Data for point defects in crystals that contain fluorine: calculated maximum gap near the Fermi level and maximum atomic spin moment

The following data cover 8 point defects in crystals that contain fluorine. For each, the table gives the maximum gap near the Fermi level and maximum atomic spin moment, calculated with r2SCAN+D3(BJ) in the unnamed code.

| crystal | crystal structure | defect | max. gap near the Fermi level (eV) | max. spin moment of an atom (μB) |
|---|---|---|---|---|
| Cs3RbF4 | Pm-3m | F vacancy (next to 6 Cs), cell of 31 atoms | 5.2 | 0.0 |
| GaInF6 | R-3 | Cd-doped, cell of 32 atoms | 5.0 | 0.2 |
| SnF4 | I4/mmm | Ga-doped, cell of 25 atoms | 4.4 | 0.2 |
| MgInAg2F7 | Imma | Hg-doped, cell of 44 atoms | 1.7 | 0.3 |
| RbBe2BO3F2 | R32 | Be vacancy, cell of 35 atoms | 6.0 | 0.4 |
| MgRhF6 | R-3 | Sb-doped, cell of 32 atoms | 2.1 | 0.4 |
| LuYO2F2 | R3m | Se-doped, cell of 24 atoms | 4.8 | 0.5 |
| LiF | rock salt | O-doped, cell of 54 atoms | 8.6 | 0.8 |

The largest maximum atomic spin moment in the table belongs to O-doped LiF (0.8 μB). The smallest maximum atomic spin moment belongs to the F vacancy in Cs3RbF4 (0.0 μB). Knowing the maximum gap near the Fermi level of a crystal here tells one little about its maximum atomic spin moment.